This table gives the densities of states near the Fermi level of 10 crystals that contain antimony, as obtained from LDA (VWN) calculations carried out in FLEUR. The geometries entering these calculations come from a prior relaxation with r2SCAN. The column with the mean atomic mass contains no calculated values. These follow from the formula of each crystal.

```
crystal      structure  mean atomic mass (u)  DOS within 0.2 eV of the Fermi level (states/eV per atom)
SrCu2Sb2        P4/nmm                    92                                                       0.31
GaSb             I-4m2                    96                                                       0.40
Rh2Sb     antifluorite                   109                                                       0.42
PdSb         NiAs type                   114                                                       0.47
GaInSb2         P4/mmm                   107                                                       0.58
Ir7Sb            Fm-3m                   183                                                       0.79
Pt7Sb            Fm-3m                   186                                                       1.13
Pd7Sb            Fm-3m                   108                                                       1.23
Ti3Sb         P6_3/mmc                    66                                                       1.43
Ni7Sb            Fm-3m                    67                                                       1.45
```

For these crystals, the density of states near the Fermi level and the mean atomic mass appear to vary independently of each other. Consider Ni7Sb 1.45 states/eV per atom, Pd7Sb 1.23 states/eV per atom, Pt7Sb 1.13 states/eV per atom. Here one element is exchanged for the one below it in the same group, and each exchange lowers the density of states near the Fermi level.